# Computed values for point defects in crystals that contain phosphorus: maximum gap near the Fermi level and defect formation energy

The table lists the maximum gap near the Fermi level and defect formation energy of 8 point defects in crystals that contain phosphorus, calculated with PBEsol in Quantum ESPRESSO.

| crystal | crystal structure | defect | max. gap near the Fermi level (eV) | defect formation energy (eV) |
|---|---|---|---|---|
| Ga2AsP | R3m | P interstitial, cell of 33 atoms | 0.5 | 3.495 |
| CdHgPI | Pmm2 | P-on-I antisite, cell of 32 atoms | 0.7 | 2.915 |
| CdP2 | Pna2_1 | Cd vacancy, cell of 23 atoms | 1.2 | 2.370 |
| GaIn2P3 | P3m1 | In-on-Ga antisite, cell of 24 atoms | 0.6 | 0.219 |
| Al4GaAs2P3 | R3m | P-on-As antisite (next to 1 Al and 3 Ga), cell of 30 atoms | 1.1 | −0.236 |
| Al4AsP3 | I-42m | P-on-As antisite, −0.5% biaxial strain in the (001) plane, cell of 40 atoms | 1.3 | −0.303 |
| AlGaIn2P4 | R3m | Ga-on-In antisite (site 2 of 2), cell of 32 atoms | 0.8 | −0.436 |
| AlInP2 | Pmc2_1 | Al-on-In antisite, cell of 32 atoms | 1.4 | −0.695 |

- Crystals with a higher defect formation energy tend to have a smaller maximum gap near the Fermi level, though not without exception.
- Compare the Cd vacancy in CdP2 with the Ga-on-In antisite in AlGaIn2P4: the defect formation energy is higher for the Cd vacancy in CdP2 (2.370 eV) than for the Ga-on-In antisite in AlGaIn2P4 (−0.436 eV), while the maximum gap near the Fermi level of the Cd vacancy in CdP2 (1.2 eV) is larger than that of the Ga-on-In antisite in AlGaIn2P4 (0.8 eV). This is an exception to the tendency.
- With 3.495 eV, the defect formation energy of the P interstitial in Ga2AsP is the highest in the table. The defect formation energy of the Al-on-In antisite in AlInP2, −0.695 eV, is the lowest.